### Calculated outward shift of the neighbours, defect formation energy and maximum shift of a host atom of point defects in crystals that contain lead

So far, 18 point defects in crystals that contain lead have been calculated with PBEsol in Quantum ESPRESSO, and their outward shift of the neighbours, defect formation energy and maximum shift of a host atom are listed in the table.

```
crystal    crystal structure                                                                        defect  mean outward shift of neighbours (Å)  defect formation energy (eV)  max. shift of a host atom (Å)
Si5PbC6                 P3m1                              Si-on-C antisite (site 1 of 6), cell of 36 atoms                                 0.261                          2.96                           0.26
Sc2SnPbO6                 R3                                    Sc vacancy (site 1 of 2), cell of 29 atoms                                 0.249                          9.74                           0.48
SrGe2PbO6             P4/mmm                                                  Ge vacancy, cell of 29 atoms                                 0.241                          5.34                           0.88
Sr2PbO4                 Pbam                                                  Sr vacancy, cell of 27 atoms                                 0.189                          8.74                           0.34
ZrTiPb2O6               P4mm                                    O vacancy (next to 2 Ti), cell of 29 atoms                                 0.164                          4.67                           0.26
SrCa6Pb               P4/mmm                                                  Pb vacancy, cell of 31 atoms                                 0.102                          2.60                           0.34
Au2Pb               I4_1/amd  Pb-on-Au antisite, −0.8% biaxial strain in the (001) plane, cell of 24 atoms                                 0.084                          0.08                           0.15
Ru4Pb4O13              F-43m                                     O vacancy (site 1 of 3), cell of 41 atoms                                 0.075                          3.79                           0.13
YPbPS                 P4/mmm                                             S-on-P antisite, cell of 32 atoms                                 0.054                         -1.09                           0.09
Pb2SeS                  Pmmm  Se-on-S antisite, +0.75% biaxial strain in the (100) plane, cell of 32 atoms                                 0.049                         -0.02                           0.05
SnPbO3      cubic perovskite                                                  Sn vacancy, cell of 39 atoms                                 0.032                          9.83                           0.44
Pb5TeS4                 I4/m                           Pb vacancy (next to 4 S and 2 Te), cell of 29 atoms                                 0.028                          1.83                           0.36
BaZr2PbO6               Amm2                                     O vacancy (3-fold site), cell of 29 atoms                                 0.004                          5.07                           0.34
Pb2BrClF2               P4mm                                           Pb-on-Br antisite, cell of 24 atoms                                -0.002                          4.50                           0.60
PbTe               rock salt                                           Te-on-Pb antisite, cell of 32 atoms                                -0.005                          0.85                           0.01
Mg5Pb                    R32                                                  Pb vacancy, cell of 23 atoms                                -0.072                          0.79                           0.08
CaPb3             Cu3Au type                                                  Ca vacancy, cell of 31 atoms                                -0.081                          2.04                           0.08
SnPbTeSe                 R3m                                                  Te vacancy, cell of 27 atoms                                -0.149                          1.71                           0.38
```

Ranked by maximum shift of a host atom, the Ge vacancy in SrGe2PbO6 stands at the top with 0.88 Å and the Te-on-Pb antisite in PbTe at the bottom with 0.01 Å. With some exceptions, the crystals whose defect formation energy is higher also show a larger maximum shift of a host atom.

The trend does not hold for the O vacancy in ZrTiPb2O6 and the Te vacancy in SnPbTeSe. Although the O vacancy in ZrTiPb2O6 has the higher defect formation energy (4.67 eV against 1.71 eV), its maximum shift of a host atom is smaller: 0.26 Å against 0.38 Å. One more exception appears for the Sr vacancy in Sr2PbO4 and the Pb-on-Br antisite in Pb2BrClF2. Even though the Sr vacancy in Sr2PbO4 has the higher defect formation energy, 8.74 eV versus 4.50 eV for the Pb-on-Br antisite in Pb2BrClF2, the maximum shift of a host atom of the Sr vacancy in Sr2PbO4 is smaller, with 0.34 Å versus 0.60 Å. Of the crystals listed, 3 contain strontium. Their mean maximum shift of a host atom is 0.52 Å, while the remaining ones average 0.25 Å.

Defect energies are given for neutral defects, with atoms exchanged with the pure elements.